This table brings together 19 films with (110) faces and their surface energy and mean nearest-neighbour distance. The numbers come from PET-OMat-S calculations run in UPET 0.3.1.

| crystal | crystal structure | film | surface energy (J/m²) | mean nearest-neighbour distance (Å) |
|---|---|---|---|---|
| SiO2(110) | rutile | 11.9 Å | 1.046 | 1.74 |
| GaCuSe2(110) | I-42d | 4.0 Å | 0.269 | 2.36 |
| NiCu(110) | P4/mmm | 7.0 Å | 2.024 | 2.46 |
| CoNi(110) | P4/mmm | 5.1 Å | 2.527 | 2.43 |
| Li2AgGe(110) | Heusler | 4.4 Å | 0.515 | 2.67 |
| ZrHfNbN3(110) | I4mm | 8.9 Å | 1.149 | 2.19 |
| YScN2(110) | P4/mmm | 16.6 Å | 0.928 | 2.29 |
| CuAuPtRu(110) | Pmm2 | 4.5 Å | 1.336 | 2.58 |
| TaAlNiRu(110) | P4mm | 4.2 Å | 1.847 | 2.50 |
| AlGaCu(110) | half-Heusler | 8.1 Å | 1.067 | 2.50 |
| InAlSb2(110) | I-42d | 6.7 Å | 0.448 | 2.73 |
| NiSi(110) | Pnma | 8.4 Å | 1.713 | 2.23 |
| MnZn2Au(110) | P4/mmm | 5.9 Å | 1.077 | 2.69 |
| Co4Rh(110) | I4/m | 11.9 Å | 2.535 | 2.44 |
| Mn2Al(110) | I4/mmm | 9.7 Å | 2.309 | 2.38 |
| Mg2SbN3(110) | Cmc2_1 | 15.4 Å | 1.496 | 2.02 |
| Ag(110) | fcc | 11.7 Å | 0.839 | 2.88 |
| Cd3SeS2(110) | Cmc2_1 | 18.8 Å | 0.274 | 2.57 |
| GdC2(110) | I4/mmm | 5.2 Å | 0.595 | 1.70 |

Sorting by surface energy leaves the mean nearest-neighbour distance scattered without a clear pattern. The surface energy ranges from 0.269 J/m² for GaCuSe2(110) up to 2.535 J/m² for Co4Rh(110).